## Surface energy, minimum direct gap, ionisation energy and mean nearest-neighbour distance of films with (110) faces

The table covers 8 films with (110) faces. Its columns give the surface energy, minimum direct gap, ionisation energy and mean nearest-neighbour distance, as calculated with PBE in GPAW.

```
crystal       crystal structure    film  surface energy (J/m²)  minimum direct gap (eV)  ionisation energy (eV)  mean nearest-neighbour distance (Å)
KCl(110)              CsCl type   8.1 Å                   0.18                    4.132                    5.52                               3.2832
Li2BrCl(110)             P4/mmm  10.7 Å                   0.08                    5.378                    6.89                               2.5482
LiCl(110)             rock salt  14.3 Å                   0.30                    5.166                    6.76                               2.4612
GaCuS2(110)               I-42d   9.5 Å                   0.42                    1.219                    5.38                               2.2789
AlCuS2(110)               I-42d   7.5 Å                   0.50                    1.887                    5.53                               2.2398
SiS2(110)                 I-42d   7.6 Å                   0.56                    2.367                    6.76                               2.0837
SiO2(110)                C222_1   4.4 Å                   0.51                    5.367                    8.34                               1.6476
BN(110)             zinc blende  12.8 Å                   2.78                    3.019                    6.67                               1.5374
```

Crystals with a higher surface energy mostly have a smaller mean nearest-neighbour distance. Compare KCl(110) and Li2BrCl(110). The surface energy is 0.18 J/m² for KCl(110) and 0.08 J/m² for Li2BrCl(110). The mean nearest-neighbour distance is 3.2832 Å for KCl(110) and 2.5482 Å for Li2BrCl(110). So KCl(110) has the higher surface energy but the larger mean nearest-neighbour distance.